Crystals of three elements: computed minimum direct gaps

Below are the minimum direct gaps of 7 crystals of three elements. These were computed, not measured. We used r2SCAN as run in VASP. The crystal structures had been relaxed with PBE before these calculations. The mean atomic mass came from the formula alone, not from the calculations.

```json
[
  {"crystal": "Tl2HCl", "structure": "P4/mbm", "minimum direct gap (eV)": 1.919, "mean atomic mass (u)": 111},
  {"crystal": "HgZnTe2", "structure": "P-4m2", "minimum direct gap (eV)": 0.344, "mean atomic mass (u)": 130},
  {"crystal": "Al3Sb2P", "structure": "I-4m2", "minimum direct gap (eV)": 1.165, "mean atomic mass (u)": 59},
  {"crystal": "NaCuO", "structure": "I4/mmm", "minimum direct gap (eV)": 1.663, "mean atomic mass (u)": 34},
  {"crystal": "AlIn2N3", "structure": "Cmc2_1", "minimum direct gap (eV)": 1.257, "mean atomic mass (u)": 50},
  {"crystal": "AlGaO3", "structure": "R-3", "minimum direct gap (eV)": 4.615, "mean atomic mass (u)": 29},
  {"crystal": "Y6MoO12", "structure": "R-3", "minimum direct gap (eV)": 2.665, "mean atomic mass (u)": 43}
]
```

- Minimum direct gap and mean atomic mass tended to move in opposite directions. A larger minimum direct gap usually came with a lower mean atomic mass.
- An exception appeared with Tl2HCl. Its minimum direct gap of 1.919 eV exceeded the 1.257 eV of AlIn2N3. Its mean atomic mass of 111 u was nonetheless higher than that of AlIn2N3, which was 50 u.
- Of all the crystals, AlGaO3 reached the largest minimum direct gap: 4.615 eV. HgZnTe2 had the smallest minimum direct gap: 0.344 eV.
- The mean minimum direct gap was 2.981 eV for the 3 crystals that contain oxygen. It was 1.171 eV for all other crystals.